**Results for crystals of space group Imm2: minimum direct gap, mean nearest-neighbour distance and formation energy**

Below are 19 crystals of space group Imm2. For each, the minimum direct gap, mean nearest-neighbour distance and formation energy were calculated with HSE06, using the unnamed code.

```
crystal	minimum direct gap (eV)	mean nearest-neighbour distance (Å)	formation energy (eV/atom)
Mg2ZnCd2S5	3.1	2.4460	-1.1287
Cd4HgTe4Se	1.0	2.7702	-0.5484
Zn4BeTe2Se3	2.1	2.4752	-0.7273
Zn4CdTe4Se	1.9	2.6048	-0.6517
BaSrZr2O6	5.1	2.1978	-3.4069
ScGa2InSe6	0.2	2.5348	-0.8334
Ag2GeTeS2	1.0	2.3914	-0.2605
BaSrHf2O6	5.6	2.1926	-3.4463
BaSrPb2O6	0.9	2.2386	-1.6829
ScGa2InO6	4.2	1.9764	-2.3070
CaHf2PbO6	4.7	2.1533	-2.9929
BaHf2PbO6	5.1	2.1612	-3.0104
MgSn2Pb2Se5	0.6	2.9054	-0.6449
Zn4CdTeSe4	1.6	2.5170	-0.7832
LaSc3InN5	1.1	2.2358	-1.3483
SrHf2PbO6	4.9	2.1696	-3.0083
YSc3InN5	1.8	2.2639	-1.5242
ScGa2InS6	1.1	2.4004	-0.9711
Sc3GaInN5	2.3	2.1896	-1.1724
```

On the whole, the mean nearest-neighbour distance is larger where the formation energy is higher. This is a tendency, not a law. Compare Ag2GeTeS2 and ScGa2InSe6. The formation energy of Ag2GeTeS2 is higher, at −0.2605 eV/atom against −0.8334 eV/atom. Yet its mean nearest-neighbour distance is smaller: 2.3914 Å against 2.5348 Å. ScGa2InO6 is a further exception. Its formation energy is higher than that of BaSrHf2O6, −2.3070 eV/atom against −3.4463 eV/atom. Yet its mean nearest-neighbour distance is smaller, 1.9764 Å against 2.1926 Å. At the top of the range lies MgSn2Pb2Se5, with a mean nearest-neighbour distance of 2.9054 Å. At the bottom lies ScGa2InO6, with 1.9764 Å. In the series CaHf2PbO6 2.1533 Å, SrHf2PbO6 2.1696 Å, BaHf2PbO6 2.1612 Å, one element is replaced by the next one down its group. The mean nearest-neighbour distance neither rises nor falls all the way.